Using UPET with PET-MAD-S 1.6, we computed the density, volume per atom and formation energy for a set of 15 crystals that contain chlorine, listed in the table that follows. The column with the mean atomic mass needs no calculation, since it follows from the chemical formula.

```
crystal,structure,density (g/cm³),volume per atom (Å³),mean atomic mass (u),formation energy (eV/atom)
CaCl2,rutile,2.1,28.6,37.0,-2.7435
NaClF2,R-3m,2.5,15.9,24.1,-1.5920
K2GeSnCl6,P4/mmm,2.6,31.0,48.2,-1.4692
Rb4HCl3,P4/mmm,2.7,34.8,56.2,-1.7304
K2BrCl,P4mm,2.8,29.2,48.4,-2.1205
SrMgCl4,P4/mmm,2.8,24.7,42.3,-2.3038
Na2AlAuCl6,P4/mmm,3.1,25.5,48.3,-1.3818
Cs2TeCl6,Fm-3m,3.4,32.6,67.3,-1.5526
Cd3BrCl3F2,Fmm2,3.7,27.9,62.4,-1.5496
Cs2SnPbCl6,P4/mmm,3.8,35.5,80.4,-1.7185
Cs2SnPbBr4Cl2,I4/mmm,4.2,38.9,98.2,-1.5959
Cs2TeI4Cl2,I4/mmm,4.3,42.1,108.0,-1.2465
CuCl,wurtzite,4.3,19.1,49.5,-0.5562
Cs2AuAsCl6,P4/mmm,4.3,29.0,75.0,-1.2949
Pd2NCl,P4_2,5.7,19.1,65.6,0.3107
```

Among these crystals, Cs2TeI4Cl2 has the largest volume per atom, at 42.1 Å³, while NaClF2 has the smallest volume per atom, at 15.9 Å³. Sorting the table by mean atomic mass shows that the volume per atom mostly increases along with it, in the sense that a higher mean atomic mass tends to go with a larger volume per atom. An exception to this trend shows up with Pd2NCl and K2GeSnCl6. Although Pd2NCl has the higher mean atomic mass of the two (65.6 u against 48.2 u), its volume per atom is smaller, at 19.1 Å³ against 31.0 Å³. CuCl and CaCl2 break the pattern as well: CuCl has the higher mean atomic mass (49.5 u against 37.0 u), yet its volume per atom is smaller than that of CaCl2 (19.1 Å³ against 28.6 Å³). Splitting the table helps here: crystals that contain caesium (5 of them) average 35.6 Å³ in volume per atom, the remaining ones 25.6 Å³.